## Computed mean nearest-neighbour distance, formation energy, density of states near the Fermi level and density for crystals that contain antimony

The table below gives the mean nearest-neighbour distance, formation energy, density of states near the Fermi level and density of 14 crystals that contain antimony. All values were obtained from PBEsol calculations carried out in VASP. It should be borne in mind that some of these crystals are purely hypothetical, and calculations of this type do not reveal which of them can be made.

| crystal | mean nearest-neighbour distance (Å) | formation energy (eV/atom) | DOS within 0.2 eV of the Fermi level (states/eV per atom) | density (g/cm³) |
|---|---|---|---|---|
| Pt7Sb (Fm-3m) | 2.8070 | -0.110 | 1.1 | 19.74 |
| Ir7Sb (Fm-3m) | 2.7500 | 0.069 | 0.8 | 20.71 |
| In2Ni6BiSb (Pmm2) | 2.4891 | -0.065 | 0.6 | 9.72 |
| CuPd2Sb (P-6m2) | 2.6141 | -0.095 | 0.5 | 9.32 |
| Hf3W3Sb2 (R32) | 2.7042 | -0.017 | 0.4 | 15.17 |
| InSb (Imm2) | 3.0025 | -0.016 | 0.4 | 7.35 |
| CrWSbO (P4/nmm) | 2.3312 | -0.446 | 0.4 | 8.25 |
| TiSb2 (I4/mcm) | 2.8677 | -0.470 | 0.3 | 7.69 |
| InPt2Sb (Pmn2_1) | 2.6785 | -0.434 | 0.3 | 13.54 |
| In3BSbP3 (P3m1) | 2.4277 | 0.232 | 0.2 | 4.99 |
| LiAg2Sb (Heusler) | 2.8736 | -0.211 | 0.1 | 7.83 |
| CsCdSb (P4/nmm) | 3.2166 | -0.409 | 0.1 | 5.75 |
| AlBSb2 (R3m) | 2.3856 | 0.337 | 0.1 | 4.98 |
| Zn2Pb2SbAsP2 (P1) | 2.4691 | 0.054 | 0.1 | 6.36 |

Ir7Sb shows the highest density (20.71 g/cm³) and AlBSb2 the lowest (4.98 g/cm³). Crystals with a higher density of states near the Fermi level generally have a higher density as well.

This tendency is not without exceptions. InSb has a higher density of states near the Fermi level than InPt2Sb (0.4 states/eV per atom against 0.3 states/eV per atom), yet its density is lower (7.35 g/cm³ against 13.54 g/cm³). Another departure from the tendency concerns In3BSbP3 and LiAg2Sb, with density of states near the Fermi level values of 0.2 states/eV per atom and 0.1 states/eV per atom and density values of 4.99 g/cm³ and 7.83 g/cm³, respectively, so that the higher density of states near the Fermi level is here accompanied by the lower density.